This table gives band gap, formation energy and effective electron mass for 20 crystals of space group Imm2. None of these values are measured. They come from PBE calculations carried out in Quantum ESPRESSO. The band gaps here come from PBE, which usually gives smaller values than measurement. These results do not establish that every crystal listed can be made. Some exist only as computed structures.

<table>
<tr><th>crystal</th><th>band gap (eV)</th><th>formation energy (eV/atom)</th><th>electron mass (mₑ)</th></tr>
<tr><td>CaHfAl2O6</td><td>4.25</td><td>-3.083</td><td>1.156</td></tr>
<tr><td>SrHfAl2O6</td><td>4.16</td><td>-3.031</td><td>1.181</td></tr>
<tr><td>BaHfAl2O6</td><td>3.94</td><td>-2.896</td><td>1.475</td></tr>
<tr><td>HfAl2PbO6</td><td>3.12</td><td>-2.576</td><td>1.154</td></tr>
<tr><td>NaNO2</td><td>2.48</td><td>-0.882</td><td>3.150</td></tr>
<tr><td>ScAl2InO6</td><td>2.34</td><td>-2.659</td><td>0.446</td></tr>
<tr><td>Mg3TeSeS</td><td>1.88</td><td>-1.155</td><td>0.216</td></tr>
<tr><td>Mg7Te2Se2S3</td><td>1.86</td><td>-1.193</td><td>0.216</td></tr>
<tr><td>ScAlBi2O6</td><td>1.72</td><td>-2.082</td><td>0.673</td></tr>
<tr><td>Al2InN3</td><td>1.66</td><td>-0.862</td><td>0.225</td></tr>
<tr><td>AlGa2AsP2</td><td>1.49</td><td>-0.453</td><td>0.107</td></tr>
<tr><td>YScInN3</td><td>1.20</td><td>-1.068</td><td>0.404</td></tr>
<tr><td>Ga4InP5</td><td>1.18</td><td>-0.379</td><td>0.088</td></tr>
<tr><td>MgZn4Te4Se</td><td>1.16</td><td>-0.583</td><td>0.098</td></tr>
<tr><td>Zn5TeSeS3</td><td>0.95</td><td>-0.684</td><td>0.126</td></tr>
<tr><td>Cu3I2Br</td><td>0.84</td><td>-0.257</td><td>0.148</td></tr>
<tr><td>AlIn4P5</td><td>0.83</td><td>-0.313</td><td>0.074</td></tr>
<tr><td>Hg4PbS5</td><td>0.67</td><td>-0.171</td><td>0.545</td></tr>
<tr><td>Zn3Cd4Te7</td><td>0.67</td><td>-0.441</td><td>0.061</td></tr>
<tr><td>Al5P4N</td><td>0.62</td><td>-0.655</td><td>0.455</td></tr>
</table>

The effective electron mass and the formation energy tend to move in opposite directions here: a larger effective electron mass usually comes with a lower formation energy. Hg4PbS5 and Zn5TeSeS3 go against this trend. Hg4PbS5 has the larger effective electron mass of the two (0.545 mₑ against 0.126 mₑ), yet its formation energy (-0.171 eV/atom) is higher than that of Zn5TeSeS3 (-0.684 eV/atom). NaNO2 and ScAl2InO6 do not follow the tendency either. Although the effective electron mass of NaNO2 is larger (3.150 mₑ versus 0.446 mₑ), NaNO2 has a formation energy that is higher than that of ScAl2InO6, -0.882 eV/atom versus -2.659 eV/atom.